# Computed band gaps of selected crystals of space group C2

Using SIESTA 5.4.2 at the LDA level, we calculated the band gaps of 7 crystals of space group C2. The values are listed below. Before these calculations, all structures were relaxed using PBE+D3(BJ). Unlike the other columns, the mean atomic mass was not calculated. It is fixed by the formula of each crystal.

| crystal | mean atomic mass (u) | band gap (eV) |
|---|---|---|
| LiInP2O6 | 27.97 | 1.74 |
| InAgP2O6 | 38.06 | 0.89 |
| AlPTe2S2 | 62.88 | 0.36 |
| InAuP2O6 | 46.97 | 0.27 |
| ScPTe2S2 | 65.88 | 0.27 |
| MgTiP2Te6 | 89.97 | 0.00 |
| PtSeS | 102.04 | 0.00 |

If the crystals are compared in pairs, the one with the higher mean atomic mass usually has the smaller band gap. The trend does not hold everywhere. Compare AlPTe2S2 and InAuP2O6, with a mean atomic mass of 62.88 u and 46.97 u respectively. Although AlPTe2S2 has the higher mean atomic mass, its band gap of 0.36 eV is larger than the 0.27 eV found for InAuP2O6.